Phosphorus-doped crystals: calculated substitution energy and distance to the site's neighbours

Using r2SCAN+D3(BJ)-ATM within the unnamed code, we calculated the substitution energy and distance to the site's neighbours of 13 phosphorus-doped crystals. The results are collected in the table.

| crystal | crystal structure | defect | substitution energy (eV) | mean distance to neighbours (Å) |
|---|---|---|---|---|
| TaSiC2 | P3m1 | P-doped, cell of 48 atoms | 0.5 | 2.185 |
| NbSiC2 | P6_3mc | P-doped, cell of 32 atoms | 0.5 | 2.353 |
| Nb3S4 | P6_3/m | P-doped, cell of 28 atoms | 0.7 | 2.535 |
| Bi2TeI | R-3m | P-doped, cell of 32 atoms | 1.0 | 2.731 |
| GeBiTe3 | P-31m | P-doped, cell of 30 atoms | 1.2 | 2.304 |
| WMo2Si6 | C222 | P-doped, cell of 36 atoms | 1.2 | 2.606 |
| Sb2TeSe2 | R3m | P-doped, cell of 35 atoms | 1.3 | 2.860 |
| SiC | zinc blende | P-doped, cell of 54 atoms | 1.6 | 1.823 |
| Cd3SeS2 | Cm | P-doped, cell of 36 atoms | 2.4 | 2.500 |
| ZrMoS4 | P-6m2 | P-doped, −1.6% biaxial strain in the (0001) plane, cell of 24 atoms | 2.8 | 2.587 |
| GaAs | zinc blende | P-doped, cell of 32 atoms | 2.9 | 2.518 |
| AlAgO2 | Pna2_1 | P-doped, cell of 32 atoms | 5.1 | 2.310 |
| Mg3Nb6O11 | P-3m1 | P-doped, cell of 40 atoms | 5.7 | 2.418 |

Of all entries, P-doped Sb2TeSe2 shows the largest distance to the site's neighbours, 2.860 Å, whereas the distance to the site's neighbours of P-doped SiC, 1.823 Å, is the smallest. The distance to the site's neighbours and the substitution energy do not appear to be correlated in any systematic way for these crystals. The defects considered are neutral. Their energies are given for atoms exchanged with the pure elements.